Change in volume per atom and distance to the site's neighbours across point defects in crystals that contain zirconium

We calculated the change in volume per atom and distance to the site's neighbours of 16 point defects in crystals that contain zirconium with SevenNet-l3i5, using SevenNet 0.13.0, and collected the results in the table below.

```
crystal    crystal structure                      defect  change in volume (%)  mean distance to neighbours (Å)
ZrHfSi2O8                I-4  Cl-doped, cell of 24 atoms                   4.7                           2.3819
La2Zr2O7               Fd-3m  Cl-doped, cell of 44 atoms                   4.1                           2.6866
Sr2ZrTiO6               I4/m  Cl-doped, cell of 30 atoms                   4.1                           2.4969
ZrHf2TiO8              P-42m   Y-doped, cell of 24 atoms                   3.7                           2.3668
Li2ZrTeO6                 R3  Ni-doped, cell of 40 atoms                   1.1                           2.0746
Zr3HfO8                P-4m2                     8.33% Y                   0.8                           2.2715
Zr2SnC              P6_3/mmc   B-doped, cell of 32 atoms                   0.7                           2.3766
ZrTi2Ga4              I4/mmm  Hf-doped, cell of 28 atoms                  -0.2                           2.7991
ZrC                 P6_3/mmc   N-doped, cell of 32 atoms                  -0.7                           2.3038
Zr3GeO8                I-42m  Nb-doped, cell of 24 atoms                  -0.7                           1.9529
Zr3C2N                 P-31m   O-doped, cell of 36 atoms                  -0.8                           2.3788
SrZrPI                   R3m  Ca-doped, cell of 28 atoms                  -0.8                           2.8039
ZrTiSeC                  R3m   P-doped, cell of 28 atoms                  -0.9                           2.6338
ZrHfAl4C5                R3m                     6.67% N                  -0.9                           2.0550
Zr4Co7Si6              Im-3m   W-doped, cell of 34 atoms                  -1.8                           2.6817
ZrAl3                 I4/mmm                      25% Ta                  -2.2                           2.8681
```

The range of change in volume per atom runs from -2.2 % for ZrAl3 with 25% Ta up to 4.7 % for Cl-doped ZrHfSi2O8. The change in volume per atom does not follow the distance to the site's neighbours in any clear way.